Calculated density and mean nearest-neighbour distance for 9 crystals of three elements. Method rev-vdW-DF2, program VASP. Note on mean atomic mass: derived from the formula only.

| crystal | density (g/cm³) | mean atomic mass (u) | mean nearest-neighbour distance (Å) |
|---|---|---|---|
| Mo3SnTe8 (P-6m2) | 7.474 | 118.95 | 2.84 |
| TiMo3Se8 (Imm2) | 6.457 | 80.62 | 2.54 |
| Ge2Sb2Te5 (P3m1) | 6.267 | 114.09 | 2.97 |
| Mg2ZnO3 (P4/mmm) | 2.892 | 27.00 | 2.00 |
| RuAsI (P-6m2) | 7.439 | 100.96 | 2.62 |
| GeSnTe2 (Pmn2_1) | 6.186 | 111.63 | 2.89 |
| WTeO6 (Pmmn) | 6.931 | 50.93 | 1.87 |
| GaBP2 (Aem2) | 3.033 | 35.62 | 1.96 |
| Pt3SnS8 (C2/m) | 6.742 | 80.04 | 2.42 |

In most rows a higher mean atomic mass goes with a larger mean nearest-neighbour distance. WTeO6 and Mg2ZnO3 go against the trend. Mean atomic mass: 50.93 u and 27.00 u. Mean nearest-neighbour distance: 1.87 Å and 2.00 Å, so the mean nearest-neighbour distance of WTeO6 is smaller. Range of mean nearest-neighbour distance: from 1.87 Å for WTeO6 to 2.97 Å for Ge2Sb2Te5.